**Calculated work function, maximum atomic spin moment and density of states near the Fermi level of films that contain iron**

The table below lists the calculated work function, maximum atomic spin moment and density of states near the Fermi level of 9 films that contain iron. All values were obtained with AM05 in SIESTA. The calculations start from structures that had already been relaxed with PBEsol.

| crystal | crystal structure | film | work function (eV) | max. spin moment of an atom (μB) | DOS within 0.2 eV of the Fermi level (states/eV per atom) |
|---|---|---|---|---|---|
| FeCo2Ni3(110) | P4mm | 6.9 Å | 4.44 | 2.999 | 1.3 |
| MnFeTe2(10-10) | P-3m1 | 3.5 Å | 4.39 | 3.783 | 1.2 |
| FePt(110) | P4/mmm | 7.6 Å | 4.77 | 3.196 | 1.1 |
| Fe5Ni(010) | Cmmm | 7.8 Å | 4.58 | 2.756 | 1.1 |
| FeNi(110) | P4/mmm | 7.0 Å | 4.22 | 2.911 | 1.1 |
| Fe3CoNiPd(010) | Amm2 | 7.3 Å | 4.27 | 2.983 | 1.0 |
| VAlFeCo(110) | F-43m | 4.0 Å | 4.42 | 0.011 | 0.9 |
| Fe2Co(010) | Fmmm | 9.9 Å | 4.63 | 2.711 | 0.9 |
| KFe2As2(101) | I4/mmm | 7.1 Å | 3.63 | 2.281 | 0.8 |

The maximum atomic spin moment ranges from 0.011 μB for VAlFeCo(110) up to 3.783 μB for MnFeTe2(10-10). In general, the maximum atomic spin moment is larger where the density of states near the Fermi level is higher, although the trend is not strict. Compare Fe5Ni(010) with Fe3CoNiPd(010). The density of states near the Fermi level is higher for Fe5Ni(010) (1.1 states/eV per atom against 1.0 states/eV per atom), but the maximum atomic spin moment of Fe5Ni(010) is smaller (2.756 μB against 2.983 μB).